We report calculated density, density of states near the Fermi level and volume per atom for 16 crystals of three elements. Calculations used LDA in CP2K. Mean atomic masses are derived from the formulae and do not result from the calculations.

| crystal | structure | density (g/cm³) | mean atomic mass (u) | DOS within 0.2 eV of the Fermi level (states/eV per atom) | volume per atom (Å³) |
|---|---|---|---|---|---|
| Ni3Si5P | P3m1 | 4.997 | 38.6 | 0.31 | 12.8 |
| TiInCu2 | Heusler | 8.435 | 72.4 | 0.47 | 14.3 |
| Ti3Se4S2 | P3m1 | 5.037 | 58.2 | 0.29 | 19.2 |
| GaAlP2 | Pmmn | 4.110 | 39.7 | 0.44 | 16.0 |
| TiAl4Co2 | Cm | 5.085 | 39.1 | 0.62 | 12.8 |
| GeSn5C4 | R3m | 6.820 | 71.4 | 0.28 | 17.4 |
| MgNi2Sb | Heusler | 7.881 | 65.9 | 0.41 | 13.9 |
| SiGe3Sn2 | Imm2 | 5.367 | 80.6 | 0.03 | 24.9 |
| Ga2Te2Se | C2/m | 6.099 | 94.7 | 0.33 | 25.8 |
| GeSeS | P-3m1 | 5.055 | 61.2 | 0.20 | 20.1 |
| Ga2Ge2Te5 | P-3m1 | 6.590 | 102.5 | 0.36 | 25.8 |
| TlBiO3 | cubic perovskite | 10.071 | 92.3 | 0.37 | 15.2 |
| YSbTe4 | P-6m2 | 6.306 | 120.2 | 0.58 | 31.6 |
| MnNi2P | Heusler | 7.911 | 50.8 | 0.57 | 10.7 |
| CaCu2Si2 | I4/mmm | 4.825 | 44.7 | 0.29 | 15.4 |
| Mg3Cu3Sb4 | P-43m | 5.271 | 75.1 | 0.42 | 23.6 |

The data show a general trend of volume per atom rising with mean atomic mass. For TlBiO3 and GeSeS the trend does not hold: TlBiO3 has the higher mean atomic mass (92.3 u, 61.2 u for GeSeS), and its volume per atom of 15.2 Å³ is smaller than the 20.1 Å³ of GeSeS. A further deviation occurs for TiInCu2 and Ti3Se4S2. With mean atomic mass values of 72.4 u and 58.2 u, TiInCu2 has the higher mean atomic mass, yet its volume per atom (14.3 Å³) is smaller than that of Ti3Se4S2 (19.2 Å³). The volume per atom of YSbTe4, 31.6 Å³, is the maximum of the set. The minimum, 10.7 Å³, belongs to MnNi2P.